### Elastic constant C33 and basal-plane Drude plasma energy for a set of crystals that contain nickel

For 11 crystals that contain nickel we tabulate the elastic constant C33 and basal-plane Drude plasma energy. These are computed results, obtained with PBEsol using the unnamed plane-wave code.

| crystal | structure | C33 (GPa) | basal-plane Drude plasma energy (eV) |
|---|---|---|---|
| Al3NiCu2 | P-3m1 | 300.53 | 6.71 |
| NiSb | NiAs type | 203.29 | 6.54 |
| NiAgRh2 | I4/mmm | 261.02 | 6.41 |
| Al3NiIrRu | P4mm | 367.75 | 4.87 |
| NbAlNiRu | P4mm | 251.58 | 4.82 |
| Mg2Ni3N | R-3m | 241.09 | 3.52 |
| AlNi2Cu | P4/mmm | 240.78 | 3.36 |
| Ti3Ni2 | P-3m1 | 182.84 | 3.27 |
| Mg2Ni3B | R-3m | 286.29 | 3.00 |
| ZrNiGe | P6_3mc | 233.03 | 2.08 |
| TaNiGe | P6_3mc | 277.76 | 1.48 |

Sorting the crystals by elastic constant C33 does not bring any clear order to the basal-plane Drude plasma energy. For the basal-plane Drude plasma energy, the extremes are Al3NiCu2 (6.71 eV) and TaNiGe (1.48 eV), the former being the highest and the latter the lowest.